**Results for oxygen vacancies: maximum shift of a host atom, maximum gap near the Fermi level and outward shift of the neighbours**

We report the maximum shift of a host atom, maximum gap near the Fermi level and outward shift of the neighbours of 11 oxygen vacancies. All values were computed with LDA in VASP.

```
crystal	crystal structure	defect	max. shift of a host atom (Å)	max. gap near the Fermi level (eV)	mean outward shift of neighbours (Å)
Si3GeO8	C2/m	O vacancy (site 3 of 3), cell of 35 atoms	0.165	3.04	-0.007
ZnO	wurtzite	O vacancy, cell of 35 atoms	0.255	1.79	-0.221
TaNbO5	Pm	O vacancy (next to 2 Nb and 1 Ta), cell of 27 atoms	0.242	1.59	0.014
Li2TaSbO6	R3	O vacancy (site 2 of 2), cell of 39 atoms	0.424	1.69	0.046
ZrTiO4	Pc	O vacancy (site 3 of 4), cell of 23 atoms	0.325	2.21	0.021
SiGeN2O	Cm	O vacancy (next to 2 Ge), cell of 29 atoms	0.306	3.22	-0.271
MgSn2O4	Imma	O vacancy (3-fold site), cell of 27 atoms	0.416	0.60	0.001
LaYTa2O8	C2	O vacancy (site 4 of 4), cell of 23 atoms	0.283	2.80	-0.133
LaYO3	P2_1/m	O vacancy (next to 3 La and 1 Y), cell of 29 atoms	0.108	3.08	0.047
SiO2	P4_2/mnm	O vacancy, cell of 23 atoms	0.078	3.68	-0.052
VCd2AsO7	Cm	O vacancy (site 3 of 5), cell of 32 atoms	0.592	1.58	-0.139
```

- Among these crystals, the maximum gap near the Fermi level is largest for the O vacancy in SiO2 (3.68 eV). It is smallest for the O vacancy in MgSn2O4 (0.60 eV).
- In most cases, the crystals with a larger maximum shift of a host atom have a smaller maximum gap near the Fermi level.
- Compare the O vacancy in ZrTiO4 with the O vacancy in TaNbO5. The maximum shift of a host atom is larger for the O vacancy in ZrTiO4 (0.325 Å against 0.242 Å). The maximum gap near the Fermi level is larger for the O vacancy in ZrTiO4 (2.21 eV against 1.59 eV).
- We separate the 3 crystals that contain silicon from the rest. Their mean maximum gap near the Fermi level is 3.31 eV, against 1.92 eV for the others.